**Calculated maximum shift of a host atom and defect formation energy of point defects in crystals that contain boron**

Calculations with SevenNet-l3i5 in SevenNet provided the maximum shift of a host atom and defect formation energy of the 18 point defects in crystals that contain boron listed here.

\begin{tabular}{lrrrr}
\hline
crystal & crystal structure & defect & max. shift of a host atom (Å) & defect formation energy (eV) \\
\hline
B2SbAs & R3m & B vacancy (next to 3 As and 1 Sb), cell of 31 atoms & 0.095 & 1.0 \\
Al3GaB2N6 & Cm & Ga-on-Al antisite (site 1 of 3), cell of 36 atoms & 0.061 & 1.9 \\
AlBSbN & R3m & Sb vacancy, cell of 27 atoms & 1.024 & -0.2 \\
B6PN5 & R3 & B-on-P antisite, cell of 48 atoms & 0.129 & -0.8 \\
MgScB4 & Pmmm & B vacancy (site 1 of 2), cell of 23 atoms & 0.178 & 2.4 \\
B3BiO6 & C2 & O vacancy (site 1 of 3), cell of 29 atoms & 0.366 & 5.8 \\
HfTiB2 & P2\_1/m & B interstitial, cell of 33 atoms & 0.394 & 0.6 \\
B4C & R-3m & B vacancy (next to 5 B and 1 C), cell of 59 atoms & 0.167 & 2.9 \\
HfB2 & P6/mmm & Hf vacancy, cell of 23 atoms & 0.020 & 1.1 \\
B3AsP2 & Pmm2 & As-on-B antisite (site 3 of 4), cell of 24 atoms & 0.356 & 1.5 \\
MnB2 & P6/mmm & H interstitial, cell of 25 atoms & 0.526 & 0.9 \\
MgTiB2O6 & R-3 & B vacancy, cell of 39 atoms & 0.208 & 9.9 \\
LaB6 & Pm-3m & La interstitial, cell of 29 atoms & 1.211 & 6.4 \\
AlBAs2 & I2\_12\_12\_1 & B-on-As antisite (site 1 of 3), cell of 32 atoms & 0.365 & 1.3 \\
Zr2HfMoB8 & Pmmm & Mo-on-Zr antisite (site 1 of 2), cell of 24 atoms & 0.025 & 2.1 \\
BN & zinc blende & B vacancy, cell of 53 atoms & 0.081 & 7.6 \\
Re7B3 & P6\_3mc & O interstitial, cell of 41 atoms & 0.671 & 1.9 \\
Al3BAs2P2 & P3m1 & As vacancy (next to 1 Al and 3 B), cell of 31 atoms & 1.193 & 1.1 \\
\hline
\end{tabular}

The maximum shift of a host atom ranges from 0.020 Å for the Hf vacancy in HfB2 to 1.211 Å for the La interstitial in LaB6. Within this set, knowing the maximum shift of a host atom of a crystal says little about its defect formation energy. A mean maximum shift of a host atom of 0.661 Å is found for the 4 crystals that contain aluminium, against 0.316 Å for the remaining ones. Although the maximum shift of a host atom of the La interstitial in LaB6 (1.211 Å) is close to that of the As vacancy in Al3BAs2P2 (1.193 Å), their defect formation energy differs clearly: 6.4 eV against 1.1 eV.

Defect energies are for neutral defects, with atoms exchanged against the pure elements.